I calculated the maximum zone-centre phonon frequency without LO shift, band gap, minimum optical phonon frequency and density of 15 crystals of three elements with PBE in VASP 6.6.1 and list the results in the table below.

```
crystal   structure  max. phonon at Γ, no LO shift (cm⁻¹)  band gap (eV)  min. optical phonon at Γ (cm⁻¹)  density (g/cm³)
MnGaPt2     Heusler                                205.51          0.000                               73             14.2
MgAlAg2     Heusler                                234.14          0.000                               89              6.4
Ga2SbP        P-4m2                                299.72          0.000                               66              4.8
CaMg7Ge4      P-43m                                304.83          0.417                              105              3.0
CaGa2P2    P6_3/mmc                                315.17          0.162                               56              3.7
Pd5PtSi3       Amm2                                360.75          0.000                               46             10.3
Li2GaAu       F-43m                                381.84          0.000                              124              7.7
KYO2           R-3m                                458.66          4.040                              101              4.1
CdPdO2         Pmna                                552.99          0.819                              -45              7.1
TaVN2         P-3m1                                555.34          0.000                              206             10.9
LiBeP        P4/nmm                                619.17          1.156                              193              2.0
ScAlO3          R3m                                652.41          3.981                              199              3.7
LuAlO3          R3m                                662.51          3.577                              169              7.1
MgSiN2         R-3m                                752.97          4.169                              273              3.9
TlIO4         F-43m                                801.36          2.625                             -106              4.4
```

The mean band gap is 3.008 eV for the 5 crystals that contain oxygen and 0.590 eV for those that do not. As a rule, though not without exceptions, the crystals with a larger band gap are also those whose maximum zone-centre phonon frequency without LO shift is higher. An exception: CaMg7Ge4 has a larger band gap than TaVN2 (0.417 eV against 0.000 eV), yet its maximum zone-centre phonon frequency without LO shift of 304.83 cm⁻¹ is lower than the 555.34 cm⁻¹ of TaVN2. Measured band gaps are usually larger than those obtained with PBE. Measured volumes are usually slightly smaller than those from PBE, so measured densities are usually slightly higher. Negative entries in the table denote imaginary phonon frequencies, and where I find one, the structure is not stable in this form.